The table lists the elastic constant C11, bulk modulus and mean nearest-neighbour distance of 15 crystals of space group P-6m2, calculated with MACE-MPA-0 in MACE 0.3.16. Mean atomic masses were computed from the formula of each crystal and are not results of the calculations.

| crystal | mean atomic mass (u) | C11 (GPa) | bulk modulus (GPa) | mean nearest-neighbour distance (Å) |
|---|---|---|---|---|
| CsBa2AsCl2 | 92.23 | 38 | 19 | 3.38 |
| InAgSn2 | 115.03 | 49 | 42 | 2.94 |
| Ge3Pb | 106.27 | 80 | 47 | 2.54 |
| CuAuSn2 | 124.48 | 90 | 70 | 2.69 |
| SiGe3 | 61.49 | 141 | 78 | 2.44 |
| Ni2SnBi | 111.27 | 137 | 89 | 2.60 |
| In2Ni3Au | 100.45 | 165 | 97 | 2.61 |
| MnFe2Pd | 68.26 | 202 | 129 | 2.52 |
| YAlN2 | 35.98 | 174 | 131 | 2.16 |
| ErCo4Si | 71.85 | 222 | 159 | 2.45 |
| HfTaGaCo3 | 100.99 | 298 | 183 | 2.52 |
| GaInPt4 | 160.81 | 245 | 188 | 2.64 |
| HfTaNi6 | 88.95 | 338 | 205 | 2.53 |
| HfTiCN | 63.09 | 455 | 238 | 2.21 |
| CoRu2W | 111.23 | 433 | 300 | 2.61 |

HfTiCN has the highest elastic constant C11 of all entries, 455 GPa, while CsBa2AsCl2 has the lowest elastic constant C11, 38 GPa. The elastic constant C11 tends to increase with the bulk modulus: crystals whose bulk modulus is higher mostly have a higher elastic constant C11. Although the bulk modulus of Ni2SnBi (89 GPa) is higher than that of SiGe3 (78 GPa), the elastic constant C11 of Ni2SnBi (137 GPa) is lower than that of SiGe3 (141 GPa). Grouping the table by whether the crystals contain hafnium gives a mean elastic constant C11 of 364 GPa for those 3 crystals and 165 GPa for the others.